Maximum zone-centre phonon frequency without LO shift, minimum optical phonon frequency and density of selected crystals of three elements

The table lists the maximum zone-centre phonon frequency without LO shift, minimum optical phonon frequency and density of 13 crystals of three elements, calculated at the PET-OMat-S level with UPET.

| crystal | structure | max. phonon at Γ, no LO shift (cm⁻¹) | min. optical phonon at Γ (cm⁻¹) | density (g/cm³) |
|---|---|---|---|---|
| SrP2C | R-3m | 1249 | 90 | 2.14 |
| TiNbS4 | I4_1/a | 399 | -41 | 3.90 |
| Nb2MoO8 | Cmm2 | 890 | -259 | 4.24 |
| AlSbN2 | Pmc2_1 | 752 | 88 | 4.36 |
| NaRuO2 | R-3m | 477 | 164 | 5.85 |
| ZrHfO4 | C2/m | 753 | 68 | 6.43 |
| Y3HfN4 | Cmmm | 574 | 104 | 7.57 |
| Ni6Si2Ge | P-6 | 391 | 101 | 7.81 |
| Fe2CoNi | Pmm2 | 282 | 30 | 8.33 |
| HoFe2Sn2 | I4/mmm | 222 | -31 | 8.43 |
| MnWSb2 | P-3m1 | 183 | 130 | 9.49 |
| TaNb3N4 | C2/m | 600 | -98 | 9.70 |
| TaNbMo2 | Cmmm | 224 | 84 | 11.43 |

The minimum optical phonon frequency ranges from -259 cm⁻¹ for Nb2MoO8 to 164 cm⁻¹ for NaRuO2. A comparison of the minimum optical phonon frequency with the maximum zone-centre phonon frequency without LO shift yields no discernible pattern across this set. The table reports phonon frequencies, with negative values standing for imaginary ones. Such frequencies indicate an instability of the structure in the form considered.